### Computed values for crystals of space group P6_3/mmc that contain sulfur: density, volume per atom and lattice parameter c

Here we have 9 crystals of space group P6_3/mmc that contain sulfur. For each one the table gives the density, volume per atom and lattice parameter c. These are calculated values, from PBE+D3(BJ) runs in the unnamed code.

```
crystal  density (g/cm³)  volume per atom (Å³)  c (Å)
IrS2                8.12                17.472  10.77
WS2                 7.87                17.433  12.14
NbW3S8              7.07                17.629  11.95
HfS2                6.24                21.517  12.11
MoS2                5.12                17.308  12.09
NbS2                4.79                18.158  11.52
SnS2                4.58                22.101  11.89
ZrS2                3.98                21.618  11.94
GaS                 3.92                21.558  15.45
```

Now compare lattice parameter c and density. In this table there is no clear relation between them.